### Minimum direct gap, electron affinity and ionisation energy of films with (100) faces

The values in the following table are minimum direct gap, electron affinity and ionisation energy for 11 films with (100) faces, all computed with PBE0@PBE in GPAW. These calculations start from structures relaxed earlier with PBEsol.

| crystal | crystal structure | film | minimum direct gap (eV) | electron affinity (eV) | ionisation energy (eV) |
|---|---|---|---|---|---|
| SiGeO4(100) | P-42_1m | 8.6 Å | 5.650 | 4.6 | 10.20 |
| LiSbBr2F2(100) | Pmn2_1 | 3.9 Å | 4.841 | 3.0 | 7.85 |
| Ga2O3(100) | C2/m | 17.9 Å | 4.734 | 4.0 | 8.78 |
| TeSe5(100) | C2 | 21.0 Å | 1.597 | 4.6 | 6.06 |
| Al2GaP2N(100) | Imm2 | 3.6 Å | 2.882 | 3.4 | 6.31 |
| Al4N3F3(100) | C2 | 12.2 Å | 3.707 | 2.5 | 6.11 |
| LiGaS2(100) | Pna2_1 | 16.4 Å | 4.371 | 2.8 | 7.21 |
| MgSiN2(100) | Pna2_1 | 5.3 Å | 4.327 | 1.8 | 6.12 |
| SrCaO4(100) | I422 | 7.3 Å | 4.648 | 0.7 | 5.34 |
| Ga5SbAs4(100) | Imm2 | 6.1 Å | 1.544 | 4.3 | 5.58 |
| Pb5Te2Se3(100) | C2/m | 12.7 Å | 1.981 | 3.4 | 5.38 |

- SiGeO4(100) has the highest ionisation energy here, at 10.20 eV, and SrCaO4(100) the lowest, at 5.34 eV.
- In most pairs of crystals, the one with the larger minimum direct gap also has the higher ionisation energy.
- For SrCaO4(100) and Al2GaP2N(100) the order is different: SrCaO4(100) has the larger minimum direct gap (4.648 eV versus 2.882 eV), while its ionisation energy (5.34 eV) is lower than that of Al2GaP2N(100) (6.31 eV).
- The 3 crystals that contain oxygen have a mean ionisation energy of 8.11 eV, the others one of 6.33 eV.